**Calculated maximum shift of a host atom and outward shift of the neighbours for point defects in crystals that contain tin**

Here are the maximum shift of a host atom and outward shift of the neighbours for 10 point defects in crystals that contain tin. All values were calculated with GFN1-xTB, using tblite.

| crystal | crystal structure | defect | max. shift of a host atom (Å) | mean outward shift of neighbours (Å) |
|---|---|---|---|---|
| Si2GeSn3 | P3m1 | Ge-on-Si antisite (next to 4 Sn), cell of 24 atoms | 0.0 | 0.03 |
| SiGeSn2 | R3m | Sn-on-Si antisite, cell of 28 atoms | 0.2 | 0.17 |
| Ge3Sn | P-4m2 | Ge-on-Sn antisite, cell of 32 atoms | 0.2 | -0.15 |
| Si4SnC5 | P3m1 | C vacancy (site 2 of 5), cell of 29 atoms | 0.2 | -0.20 |
| SiGe2Sn | P3m1 | Ge vacancy (next to 3 Ge and 1 Sn), cell of 35 atoms | 0.5 | -0.17 |
| Si5GeSnC5 | P3m1 | Si vacancy (site 4 of 5), cell of 35 atoms | 0.4 | 0.26 |
| Si7Ge8Sn | Cm | Si vacancy (site 1 of 7), cell of 31 atoms | 0.2 | -0.17 |
| Si2GeSn | P3m1 | Ge-on-Si antisite (next to 1 Ge and 3 Si), cell of 36 atoms | 0.1 | 0.05 |
| SiSn | Imm2 | Sn-on-Si antisite, cell of 32 atoms | 0.7 | 0.20 |
| Si5Ge6Sn | Pm | Si vacancy (site 5 of 5), cell of 23 atoms | 0.2 | -0.11 |

In this table, the maximum shift of a host atom and the outward shift of the neighbours are not related in any clear way. The smallest maximum shift of a host atom belongs to the Ge-on-Si antisite in Si2GeSn3, at 0.0 Å. The largest belongs to the Sn-on-Si antisite in SiSn, at 0.7 Å.